For 8 crystals that contain aluminium, the table gives the mean nearest-neighbour distance and formation energy as we calculate them with PET-OMat-S, using UPET 0.3.1. Do not count the mean atomic mass among the results. You can work it out from the formula.

```
crystal,structure,mean nearest-neighbour distance (Å),mean atomic mass (u),formation energy (eV/atom)
Al2CuIr,Cmme,2.561,77.4,-0.664
Al2Ga2InAs2P3,Cm,2.429,55.1,-0.409
TiAl5Ir,P4/mmm,2.600,53.6,-0.551
AlIn3N4,Pm,2.039,53.4,-0.286
Al3As2N,I-4m2,2.231,40.8,-0.508
Sc3Al3In5BN12,P31m,1.941,40.4,-0.717
YSc2AlN4,Pmmm,2.190,32.7,-1.618
AlN,NiAs type,2.051,20.5,-1.133
```

Start with the extremes. TiAl5Ir has the largest mean nearest-neighbour distance in the table, at 2.600 Å. Sc3Al3In5BN12 has the smallest, at 1.941 Å. Now compare mean nearest-neighbour distance and mean atomic mass. Crystals with a larger mean nearest-neighbour distance mostly have a higher mean atomic mass as well. This is a tendency, not a strict rule. Not every pair follows the trend. For YSc2AlN4 the mean nearest-neighbour distance is 2.190 Å and the mean atomic mass is 32.7 u. For AlIn3N4 they are 2.039 Å and 53.4 u. So YSc2AlN4 has the larger mean nearest-neighbour distance, but its mean atomic mass is lower. Look at one pair: AlIn3N4 and AlN. The mean nearest-neighbour distance hardly differs (2.039 Å, 2.051 Å). The mean atomic mass differs a good deal (53.4 u, 20.5 u).